Below are 12 point defects in crystals that contain hafnium with their density of states near the Fermi level, distance to the site's neighbours and change in volume per atom, all calculated with LDA using GPAW.

| crystal | crystal structure | defect | DOS within 0.4 eV of the Fermi level (states/eV per atom) | mean distance to neighbours (Å) | change in volume (%) |
|---|---|---|---|---|---|
| HfV2 | cubic Laves | 25% W | 1.459 | 2.9407 | −3.162 |
| HfMo2 | cubic Laves | 25% Sc | 0.658 | 3.1160 | −0.046 |
| Hf2Al3Au | R-3m | 25% Zr | 0.642 | 3.0946 | 0.491 |
| ZrHfMo4 | F-43m | 25% W | 0.564 | 2.6455 | 0.499 |
| HfMoCO | P3m1 | 25% Nb | 0.404 | 2.2632 | −1.128 |
| Zr5HfN6 | P-6m2 | 16.7% B | 0.360 | 2.3209 | 3.239 |
| Hf3Si3P8 | Imm2 | Zr-doped, cell of 28 atoms | 0.350 | 2.5995 | 0.294 |
| ZrHfTeS3 | P3m1 | 16.7% As | 0.327 | 2.7135 | −1.903 |
| HfTiSi4 | Amm2 | 25% Ga | 0.289 | 2.6544 | 2.252 |
| HfN | rock salt | 12.5% S | 0.267 | 2.4293 | 6.045 |
| HfTaC2 | R-3m | Zr-doped, cell of 28 atoms | 0.267 | 2.2873 | 0.227 |
| Zr5Hf3N8 | P-6m2 | 16.7% Ti | 0.254 | 2.1798 | −1.070 |

As a tendency, the distance to the site's neighbours is larger where the density of states near the Fermi level is higher. The tendency does not hold for HfMoCO with 25% Nb against HfTiSi4 with 25% Ga. With a density of states near the Fermi level of 0.404 states/eV per atom against 0.289 states/eV per atom, HfMoCO with 25% Nb still has a distance to the site's neighbours of 2.2632 Å, which is smaller than the 2.6544 Å of HfTiSi4 with 25% Ga. HfV2 with 25% W has the highest density of states near the Fermi level in the table, 1.459 states/eV per atom. Zr5Hf3N8 with 16.7% Ti has the lowest density of states near the Fermi level, 0.254 states/eV per atom.